The following 8 crystals that contain calcium were calculated with PBEsol in GPAW. The table gives their volume per atom and minimum direct gap. The column for mean atomic mass is derived from the formula of each crystal and involves no calculation.

```
crystal,structure,mean atomic mass (u),volume per atom (Å³),minimum direct gap (eV)
CaH2,P6_3/mmc,14,10.706,2.1
BaCa2Ti3O9,Cmmm,34,11.806,2.1
Ca2ZrSnO6,I4/m,39,12.740,4.3
CaCdMo2O8,I-4,39,12.456,2.7
KCaZrTaO6,F-43m,45,13.236,2.7
Ca2SeS,P4/mmm,48,23.940,2.0
Ca3H2I4,I4/mmm,70,37.665,2.6
Ca4Bi2O,I4/mmm,85,25.879,1.1
```

Ranked by mean atomic mass, the crystals largely follow the same ranking in volume per atom, but the match is not exact. Ca4Bi2O is an exception to this: its mean atomic mass is higher than that of Ca3H2I4 (85 u against 70 u), yet its volume per atom is smaller (25.879 Å³ against 37.665 Å³).

Splitting the table, the 5 crystals that contain oxygen give a mean volume per atom of 15.223 Å³ and the others a mean of 24.104 Å³. Of the crystals in the table, Ca3H2I4 has the largest volume per atom, at 37.665 Å³, and CaH2 has the smallest volume per atom, at 10.706 Å³.